Results for crystals of space group R3m: elastic constant C11, mean nearest-neighbour distance and elastic constant C13

Each of the 16 crystals of space group R3m in the table has been treated with PBEsol in the unnamed code, and the elastic constant C11, mean nearest-neighbour distance and elastic constant C13 given there are the results of these calculations.

```
crystal       C11 (GPa)  mean nearest-neighbour distance (Å)  C13 (GPa)
TiSiC2            349.2                                1.927     102.18
AlGa4N5           368.4                                1.929      86.66
AlInCdO4          216.3                                1.995     126.46
ZrVC              296.3                                2.111     124.24
Ta2Nb2C3          521.6                                2.184     166.41
ZrTaNbVC4         560.7                                2.190     185.85
Cu3AgGe4P4S4      125.0                                2.241      52.69
GaInAsP           113.8                                2.427      36.40
Zn5Te2Se3          98.6                                2.474      34.12
Al5Sb3P2          111.8                                2.486      34.32
Al4CdAs4Te        111.7                                2.495      36.51
GaCdSbSe           87.4                                2.555      30.16
AlIn3Sb3As         81.3                                2.637      27.07
Cd3HgTe3S          69.2                                2.655      29.52
GeSe              119.5                                2.662      33.18
Sn4Te3Se           73.9                                2.975      30.28
```

- Where the elastic constant C13 is higher, the mean nearest-neighbour distance is usually smaller.
- Counter to this trend, the elastic constant C13 of ZrTaNbVC4 (185.85 GPa) is higher than that of TiSiC2 (102.18 GPa), and yet the mean nearest-neighbour distance of ZrTaNbVC4 (2.190 Å) is larger than that of TiSiC2 (1.927 Å).
- In the case of Ta2Nb2C3 and AlGa4N5, the trend fails as well. With 166.41 GPa, the elastic constant C13 of Ta2Nb2C3 is higher than that of AlGa4N5 (86.66 GPa), whereas the mean nearest-neighbour distance of Ta2Nb2C3, at 2.184 Å, is larger than the 1.929 Å of AlGa4N5.
- Of the crystals listed, Sn4Te3Se has the largest mean nearest-neighbour distance, at 2.975 Å, and TiSiC2 the smallest, at 1.927 Å.